The following table reports the Debye temperature, Poisson's ratio and density of 17 crystals of space group I-4. All values were computed at the PET-MAD-S 1.6 level with UPET 0.3.1.

| crystal | elastic Debye temperature (K) | Poisson's ratio | density (g/cm³) |
|---|---|---|---|
| BPO4 | 707 | 0.10 | 2.770 |
| Al4GaN5 | 862 | 0.23 | 3.869 |
| Al4GaP5 | 509 | 0.25 | 2.697 |
| ZnCdSi2As4 | 329 | 0.26 | 4.874 |
| Li2AlGaTe4 | 194 | 0.29 | 4.296 |
| GaIn4As5 | 249 | 0.29 | 5.515 |
| ScAl2InN4 | 606 | 0.30 | 4.466 |
| AlGaCu2Te4 | 226 | 0.30 | 5.557 |
| Li2CdSiSe4 | 228 | 0.30 | 4.024 |
| YAl2InN4 | 508 | 0.32 | 4.909 |
| Cu2HgSnTe4 | 173 | 0.34 | 6.537 |
| TiCrBi2O8 | 351 | 0.35 | 6.995 |
| CuAgHgSnSe4 | 180 | 0.36 | 6.340 |
| NaScW2O8 | 310 | 0.36 | 6.674 |
| LiCuHgPbTe4 | 131 | 0.37 | 6.306 |
| Hg5Te4Se | 127 | 0.37 | 7.698 |
| MgGePb2N4 | 237 | 0.39 | 7.711 |

There is a tendency for the Poisson's ratio to increase along with the density: crystals with a higher density mostly have a higher Poisson's ratio. An exception is TiCrBi2O8: its density (6.995 g/cm³) is higher than that of LiCuHgPbTe4 (6.306 g/cm³), yet its Poisson's ratio (0.35) is lower than that of LiCuHgPbTe4 (0.37). The 4 crystals that contain mercury have a mean density of 6.720 g/cm³, compared with 4.951 g/cm³ for the remainder.